VASP was used with TPSS to calculate the ionisation energy, electron affinity and band gap of the 10 films with (010) faces tabulated below. All structures were relaxed with PBEsol in an earlier step, and were not relaxed again for these calculations.

| crystal | crystal structure | film | ionisation energy (eV) | electron affinity (eV) | band gap (eV) |
|---|---|---|---|---|---|
| BiSbTe2Se(010) | Cm | 8.5 Å | 4.66 | 4.2 | 0.491 |
| MgZn3SeS3(010) | Cm | 5.8 Å | 6.12 | 3.1 | 2.994 |
| Y2HfGeO7(010) | Cm | 4.6 Å | 4.90 | 1.5 | 3.368 |
| LaYSc2O6(010) | Cm | 5.2 Å | 4.26 | 1.3 | 2.927 |
| Al3AsP2(010) | Imm2 | 11.7 Å | 5.56 | 4.5 | 1.107 |
| GeSe2(010) | Fdd2 | 15.7 Å | 5.87 | 4.4 | 1.520 |
| Ge2TeS(010) | Cm | 10.0 Å | 4.66 | 4.1 | 0.580 |
| AlBN2(010) | Pmc2_1 | 5.0 Å | 5.11 | 3.1 | 1.966 |
| AlGa2In2P5(010) | Imm2 | 7.9 Å | 5.28 | 4.1 | 1.176 |
| Al4Sb3As(010) | Cm | 8.6 Å | 5.02 | 4.2 | 0.823 |

Across the set, band gap ranges from 0.491 eV for BiSbTe2Se(010) to 3.368 eV for Y2HfGeO7(010). In most cases, the entries with a larger band gap are those with a smaller electron affinity. One counter-example is GeSe2(010), whose band gap of 1.520 eV is larger than the 0.580 eV of Ge2TeS(010). Even so, its electron affinity is larger, at 4.4 eV compared with 4.1 eV.